# Worked example: density and volume per atom of crystals that contain hafnium

For this exercise we calculated the density and volume per atom of 14 crystals that contain hafnium with PBE, using the unnamed plane-wave code, and collected the results in the table. The column with the mean atomic mass comes straight from the formula, not from the calculations.

```json
[
  {"crystal": "Hf4Br", "structure": "R-3m", "mean atomic mass (u)": 158.8, "density (g/cm³)": 8.94, "volume per atom (Å³)": 29.50},
  {"crystal": "BaHf", "structure": "WC type", "mean atomic mass (u)": 157.9, "density (g/cm³)": 8.38, "volume per atom (Å³)": 31.29},
  {"crystal": "HfMoTe6", "structure": "Fm-3m", "mean atomic mass (u)": 130.0, "density (g/cm³)": 5.27, "volume per atom (Å³)": 40.98},
  {"crystal": "Hf2C", "structure": "Pnnm", "mean atomic mass (u)": 123.0, "density (g/cm³)": 12.40, "volume per atom (Å³)": 16.47},
  {"crystal": "Hf4O3", "structure": "P-42m", "mean atomic mass (u)": 108.9, "density (g/cm³)": 10.71, "volume per atom (Å³)": 16.87},
  {"crystal": "Hf4C3", "structure": "I-43m", "mean atomic mass (u)": 107.1, "density (g/cm³)": 13.31, "volume per atom (Å³)": 13.37},
  {"crystal": "HfSi", "structure": "Pnma", "mean atomic mass (u)": 103.3, "density (g/cm³)": 9.99, "volume per atom (Å³)": 17.17},
  {"crystal": "HfN", "structure": "zinc blende", "mean atomic mass (u)": 96.2, "density (g/cm³)": 10.77, "volume per atom (Å³)": 14.85},
  {"crystal": "Hf2TaN4", "structure": "Cmmm", "mean atomic mass (u)": 84.9, "density (g/cm³)": 11.02, "volume per atom (Å³)": 12.78},
  {"crystal": "HfO2", "structure": "Pm", "mean atomic mass (u)": 70.2, "density (g/cm³)": 10.22, "volume per atom (Å³)": 11.40},
  {"crystal": "HfO2", "structure": "rutile", "mean atomic mass (u)": 70.2, "density (g/cm³)": 9.07, "volume per atom (Å³)": 12.84},
  {"crystal": "Zr2HfS6", "structure": "R-3", "mean atomic mass (u)": 61.5, "density (g/cm³)": 3.87, "volume per atom (Å³)": 26.41},
  {"crystal": "Hf2SiO6", "structure": "I4/mmm", "mean atomic mass (u)": 53.5, "density (g/cm³)": 8.73, "volume per atom (Å³)": 10.17},
  {"crystal": "KCaHfSbO6", "structure": "Imm2", "mean atomic mass (u)": 47.5, "density (g/cm³)": 5.83, "volume per atom (Å³)": 13.53}
]
```

Of the crystals in the table, HfMoTe6 has the largest volume per atom, 40.98 Å³, and Hf2SiO6 has the smallest, 10.17 Å³. Crystals with a higher mean atomic mass mostly have a larger volume per atom as well, although this is a tendency rather than a strict rule. The tendency does not hold for Hf4C3 and Zr2HfS6. The mean atomic mass of Hf4C3 is higher, 107.1 u against 61.5 u, but its volume per atom, 13.37 Å³, is smaller than that of Zr2HfS6, 26.41 Å³. The 5 crystals that contain oxygen have a mean volume per atom of 12.96 Å³, the others one of 22.54 Å³.